Here are 12 crystals that contain tellurium, with their band gap, density and formation energy as calculated with AM05 using Quantum ESPRESSO. No calculation was needed for the mean atomic mass, which the formula determines.

```
crystal     structure  mean atomic mass (u)  band gap (eV)  density (g/cm³)  formation energy (eV/atom)
Cd4TeSe3        Pm-3m                   102          0.000             7.16                       -0.39
Ca4TeSe3        Pm-3m                    66          1.800             4.03                       -1.89
MgHgTeSe          R3m                   108          0.252             5.79                       -0.59
MgBeHg2Te4       P3m1                   118          0.243             6.20                       -0.28
MgZn2BeTe4       P3m1                    84          1.690             5.00                       -0.43
CdHgTeSe          R3m                   130          0.000             6.78                       -0.33
Zn4TeSe3        Pm-3m                    78          0.000             6.68                       -0.30
Cd3Hg2Te5         R3m                   138          0.000             6.52                       -0.30
ZnBeTe2          P3m1                    82          1.672             5.43                       -0.33
ZnHgTeSe          R3m                   118          0.000             6.85                       -0.29
MgHgTe2         I-42d                   120          0.788             5.78                       -0.47
Mg4TeSe3        Pm-3m                    58          1.272             4.39                       -1.09
```

Looking at formation energy alone, MgBeHg2Te4 leads with -0.28 eV/atom, and Ca4TeSe3 trails with -1.89 eV/atom. Where the formation energy is higher, the band gap is mostly smaller.

Not every pair fits. With a formation energy of -0.28 eV/atom, MgBeHg2Te4 is ahead of Cd4TeSe3 at -0.39 eV/atom, but its band gap of 0.243 eV is larger than the 0.000 eV of Cd4TeSe3. A further case is ZnBeTe2 set beside MgHgTeSe. Here the higher formation energy belongs to ZnBeTe2, -0.33 eV/atom against -0.59 eV/atom, yet ZnBeTe2 comes out with a band gap of 1.672 eV, which is larger than the 0.252 eV of MgHgTeSe.